This entry records elastic constant C44, Fermi velocity, basal-plane Drude plasma energy and transverse speed of sound of 11 crystals that contain iridium. The values were calculated with PBEsol, using the unnamed code.

| crystal | structure | C44 (GPa) | mean Fermi velocity (×10⁵ m/s) | basal-plane Drude plasma energy (eV) | transverse speed of sound (km/s) |
|---|---|---|---|---|---|
| TiIr3 | I4/mmm | 229 | 3.864 | 5.109 | 3.21 |
| NbIrRu2 | P4/mmm | 228 | 4.845 | 7.299 | 3.44 |
| AlIr2W | P4/mmm | 203 | 7.936 | 5.755 | 3.15 |
| PtRhIr2 | P4mm | 195 | 4.951 | 8.242 | 2.99 |
| NbIr | P4/mmm | 148 | 6.226 | 7.984 | 2.79 |
| TaAlNiIr | P4mm | 143 | 4.924 | 5.620 | 2.85 |
| Al2RhIr | P4/mmm | 129 | 4.601 | 4.570 | 3.11 |
| AlGaIr2 | P4/mmm | 105 | 3.472 | 4.850 | 2.14 |
| Cu2RhIr | P3m1 | 77 | 3.676 | 6.067 | 2.76 |
| AgRhIr2 | P3m1 | 63 | 4.587 | 7.742 | 2.56 |
| CuIr | WC type | 63 | 2.999 | 6.675 | 2.43 |

The transverse speed of sound ranged from 2.14 km/s for AlGaIr2 to 3.44 km/s for NbIrRu2. In most pairs of crystals, the one with the higher elastic constant C44 also had the higher transverse speed of sound. The comparison of NbIr with Al2RhIr ran the other way. With 148 GPa against 129 GPa, NbIr had the higher elastic constant C44, yet its transverse speed of sound of 2.79 km/s was lower than the 3.11 km/s of Al2RhIr.